# Band gap, formation energy and mean nearest-neighbour distance of crystals that contain oxygen: calculated values

For 17 crystals that contain oxygen, I calculated the band gap, formation energy and mean nearest-neighbour distance with PBEsol in GPAW. The results are in the table below.

```
crystal     structure  band gap (eV)  formation energy (eV/atom)  mean nearest-neighbour distance (Å)
SiGeO4          P-6m2           3.85                       −2.11                                 1.65
TiO2            Fd-3m           3.31                       −2.99                                 1.81
VMoO5            I4mm           0.00                       −2.00                                 1.81
NbIr2RuO8        Cmm2           0.00                       −1.40                                 1.96
TaBiO4         I4_1/a           3.18                       −2.21                                 1.97
Ca2FePbO6        I4/m           0.00                       −1.83                                 2.02
TaNbBi2O8          Pm           2.04                       −2.05                                 2.04
BaTi2PbO6        I4mm           1.91                       −2.77                                 2.04
TiRuBi2O6        R-3m           0.00                       −1.52                                 2.05
Ba2ScCu3O7       Pmmm           0.00                       −1.81                                 2.05
ZrTiGe2O6       Fm-3m           1.66                       −2.08                                 2.11
Ba2CuHgO4      P4/mmm           0.00                       −1.66                                 2.15
BaSrZrTiO6      F-43m           2.39                       −3.28                                 2.16
Ba2CaWO6        Fm-3m           2.79                       −2.87                                 2.17
Ba2IrO4        I4/mmm           0.00                       −1.96                                 2.20
K2Sn2O3          R-3m           0.96                       −1.48                                 2.30
Sr4TeO3         Pm-3m           2.14                       −1.93                                 2.85
```

For SiGeO4 and ZrTiGe2O6, the formation energy hardly differs (−2.11 eV/atom against −2.08 eV/atom), while the band gap differs clearly (3.85 eV against 1.66 eV). Crystals with a higher formation energy tend, on the whole, to have a smaller band gap. This does not hold for SiGeO4 and BaSrZrTiO6. The formation energy of SiGeO4 is higher, at −2.11 eV/atom against −3.28 eV/atom, but its band gap is larger, at 3.85 eV against 2.39 eV.